This entry holds the net spin moments per atom of 6 crystals that contain ruthenium, as calculated with PW91 in GPAW 26.7.0. These calculations start from structures relaxed earlier with PBE. The mean atomic mass is not a calculated result. It follows directly from the formula.

```
crystal,net moment per atom (μB),mean atomic mass (u)
Ru4SiGe (P-6m2),0.174,84
AlCoNiRu (F-43m),0.508,61
VRuSi (P-62m),0.190,60
Fe2RuBiO6 (R3),0.099,52
LaTiRuSnO6 (F-43m),0.089,50
Li3Ni3RuO8 (R-3m),0.218,28
```

In this table I see no clear relation between net spin moment per atom and mean atomic mass. The net spin moment per atom is largest for AlCoNiRu, with 0.508 μB, and smallest for LaTiRuSnO6, with 0.089 μB. Among the 3 crystals that contain oxygen, the mean net spin moment per atom is 0.135 μB, compared with 0.291 μB for the remaining ones.